The following table gives calculated values for 13 crystals of space group R3m. The density, volume per atom and minimum direct gap were computed with r2SCAN, and all runs were performed with the unnamed plane-wave code.

| crystal | density (g/cm³) | volume per atom (Å³) | minimum direct gap (eV) |
|---|---|---|---|
| CaPCN | 2.0 | 19.95 | 2.155 |
| BaSrTi2O6 | 5.5 | 12.49 | 2.643 |
| TiZnCS | 4.0 | 16.53 | 1.347 |
| HfTeS | 6.8 | 27.56 | 1.053 |
| AgBiAsI | 7.4 | 28.97 | 0.997 |
| ScInCdO4 | 5.8 | 13.73 | 1.749 |
| Mg3AlGaO6 | 3.7 | 10.79 | 3.814 |
| AlBN2 | 3.3 | 8.20 | 4.628 |
| Cd5SeS4 | 4.9 | 26.05 | 1.185 |
| ScAgS2 | 4.3 | 20.85 | 2.278 |
| AgSbS2 | 5.2 | 23.65 | 1.291 |
| Al7As5P2 | 3.3 | 22.19 | 2.666 |
| Ti2AlPd2P | 6.0 | 16.95 | 0.724 |

In general, the larger the volume per atom, the smaller the minimum direct gap, with some exceptions. The comparison of AgSbS2 with Ti2AlPd2P runs against this tendency. Although the volume per atom of AgSbS2 is larger, at 23.65 Å³ compared with 16.95 Å³, its minimum direct gap of 1.291 eV is larger than the 0.724 eV of Ti2AlPd2P. A further exception is found for Al7As5P2 and TiZnCS. The volume per atom of Al7As5P2 is larger (22.19 Å³ against 16.53 Å³), yet its minimum direct gap is larger than that of TiZnCS (2.666 eV against 1.347 eV). The values of volume per atom are bounded by those of AgBiAsI and AlBN2, at 28.97 Å³ and 8.20 Å³ respectively. Taking separately the 3 crystals that contain oxygen, one obtains a mean volume per atom of 12.34 Å³. The other crystals give a mean of 21.09 Å³.